Crystals of space group Amm2: volume per atom and Young's modulus

Below are the volume per atom and Young's modulus of 10 crystals of space group Amm2. All values were calculated with PBE in the unnamed plane-wave code.

```
crystal    volume per atom (Å³)  Young's modulus (GPa)
TiPN3                    13.005                  167.6
Sr2ZrTiO6                13.647                  135.6
Ba2TiSnO6                14.043                  189.1
SiSn3C4                  14.828                  236.6
MgZnCd2O4                15.105                   68.5
YTaPb2O6                 16.202                   46.2
Ga4SbAsP2                23.731                   98.4
Sr2NbBiO6                23.949                   34.5
Rb3KHg2O4                25.055                   30.5
CdHg3SeS3                27.578                   42.0
```

The Young's modulus ranges from 30.5 GPa for Rb3KHg2O4 to 236.6 GPa for SiSn3C4. The Young's modulus and the volume per atom tend to move in opposite directions: a higher Young's modulus usually goes with a smaller volume per atom. Compared with TiPN3, SiSn3C4 has a higher Young's modulus (236.6 GPa against 167.6 GPa) but a larger volume per atom (14.828 Å³ against 13.005 Å³), which runs against the trend. The 3 crystals that contain titanium have a mean Young's modulus of 164.1 GPa, while the others have one of 79.5 GPa.

Calculations of this kind cannot tell whether every crystal in this list can actually be made. Some are known only on paper.